The following table holds calculated values of the volume per atom, formation energy and density for 12 crystals that contain tellurium. The calculations were done with PBE+D3(BJ) in Quantum ESPRESSO. The mean atomic mass is listed for reference. It follows from the formula and is not a result of the calculations.

| crystal | volume per atom (Å³) | mean atomic mass (u) | formation energy (eV/atom) | density (g/cm³) |
|---|---|---|---|---|
| In4TeSeS2 (R3m) | 28.9 | 91.25 | −0.46 | 5.2 |
| Al2TeSe (R3m) | 27.3 | 65.13 | −0.44 | 4.0 |
| In4TeSe2S (R3m) | 29.8 | 97.11 | −0.43 | 5.4 |
| GaIn3TeSe3 (P3m1) | 29.3 | 97.34 | −0.43 | 5.5 |
| In2TeSe (R3m) | 32.0 | 109.05 | −0.36 | 5.7 |
| GaInTe2 (P-6m2) | 32.4 | 109.94 | −0.27 | 5.6 |
| CdHgTeSe (R3m) | 31.9 | 129.89 | −0.27 | 6.8 |
| BiSbTe3 (R-3m) | 32.4 | 142.71 | −0.17 | 7.3 |
| Sb2Te2Se (R3m) | 29.5 | 115.54 | −0.16 | 6.5 |
| BiSb3Te6 (R3m) | 31.9 | 133.99 | −0.15 | 7.0 |
| Sb3AsTe4Se2 (R3m) | 28.3 | 110.85 | −0.11 | 6.5 |
| Cd2AsPTe6 (Cm) | 30.5 | 109.63 | 0.01 | 6.0 |

- A tendency can be seen for the density to be higher where the mean atomic mass is higher.
- Against this tendency, GaInTe2 has a higher mean atomic mass than In2TeSe (109.94 u against 109.05 u) and still a lower density (5.6 g/cm³ against 5.7 g/cm³).
- Density is calculated here as mean atomic mass over volume per atom. When u and Å³ are used, a factor of 1.6605 gives the value in g/cm³.
- The 4 crystals that contain antimony have a mean density of 6.8 g/cm³, and the others one of 5.5 g/cm³.
- The density ranges from 4.0 g/cm³ for Al2TeSe to 7.3 g/cm³ for BiSbTe3.

It cannot be concluded from these calculations that all of the crystals can be made. Some of them have so far existed only on paper.